Fermi velocity, density of states near the Fermi level, density and mean nearest-neighbour distance for elemental crystals

We calculated the Fermi velocity, density of states near the Fermi level, density and mean nearest-neighbour distance of 19 elemental crystals with r2SCAN, using the unnamed code. The values are collected below.

| crystal | mean Fermi velocity (×10⁵ m/s) | DOS within 0.2 eV of the Fermi level (states/eV per atom) | density (g/cm³) | mean nearest-neighbour distance (Å) |
|---|---|---|---|---|
| Ga (fcc) | 16.805 | 0.372 | 6.487 | 2.93 |
| Te (Pm-3m) | 16.090 | 0.544 | 6.524 | 3.19 |
| Sb (fcc) | 14.258 | 0.681 | 7.438 | 3.38 |
| Sn (I4_1/amd) | 13.380 | 0.442 | 7.152 | 3.04 |
| Si (I4_1/amd) | 13.322 | 0.331 | 3.060 | 2.50 |
| Cu (bcc) | 11.284 | 0.295 | 9.197 | 2.46 |
| Cd (P6_3/mmc) | 11.203 | 0.290 | 8.562 | 3.00 |
| Li (R-3m) | 8.519 | 0.458 | 0.549 | 3.08 |
| Re (bcc) | 8.260 | 0.913 | 20.823 | 2.68 |
| Pt (I4/mmm) | 6.788 | 1.088 | 20.925 | 2.71 |
| Ru (Fmm2) | 6.044 | 0.763 | 12.298 | 2.59 |
| Ir (P6_3/mmc) | 5.973 | 0.954 | 22.434 | 2.72 |
| Cr (bcc) | 5.662 | 0.600 | 7.625 | 2.45 |
| W (fcc) | 4.807 | 1.219 | 18.835 | 2.84 |
| Rh (bcc) | 4.557 | 1.426 | 11.921 | 2.65 |
| Hf (bcc) | 3.942 | 1.856 | 13.372 | 3.07 |
| Pt (P6_3/mmc) | 3.594 | 1.645 | 21.122 | 2.76 |
| Zr (P6/mmm) | 3.505 | 0.866 | 6.547 | 2.99 |
| Ni (R-3m) | 3.067 | 1.066 | 9.236 | 2.46 |

Across the table the density ranges from 0.549 g/cm³ for Li to 22.434 g/cm³ for Ir. The density of states near the Fermi level and the density tend to rise together: where the density of states near the Fermi level is higher, the density is usually higher. Te and Cu break the pattern. Te has the higher density of states near the Fermi level, 0.544 states/eV per atom to 0.295 states/eV per atom, but its density is lower, 6.524 g/cm³ to 9.197 g/cm³.